## Crystals that contain tellurium: calculated minimum direct gaps

For 11 crystals that contain tellurium, the minimum direct gaps were calculated with mTASK using VASP and are given below. The geometries were taken from an earlier relaxation with r2SCAN. Unlike the other columns, the mean atomic mass requires no calculation beyond the formula.

```
crystal             mean atomic mass (u)  minimum direct gap (eV)
TeO3 (R-3c)                         43.9                      2.6
In2TeS (Pmn2_1)                     97.3                      2.2
HgCdTe2 (Pmc2_1)                   142.1                      0.8
TlAgTe (Pnma)                      146.6                      1.4
MgZn2Te3 (Cmc2_1)                   89.6                      3.1
Ag2SiTe3 (Cmc2_1)                  104.4                      1.4
ZnTe (zinc blende)                  96.5                      2.7
ZnCd2Te3 (P3m1)                    112.2                      2.0
MgTe (NiAs type)                    76.0                      4.5
MgCdTe2 (Pmc2_1)                    98.0                      3.2
In2CuAgTe4 (I-4)                   113.9                      0.8
```

A mean minimum direct gap of 3.6 eV is found for the 3 crystals that contain magnesium, against 1.7 eV for the remaining ones. As a tendency, the mean atomic mass is lower for the crystals with a larger minimum direct gap. MgCdTe2 does not follow this tendency: its minimum direct gap is larger than that of TeO3 (3.2 eV compared with 2.6 eV), yet its mean atomic mass is higher (98.0 u compared with 43.9 u).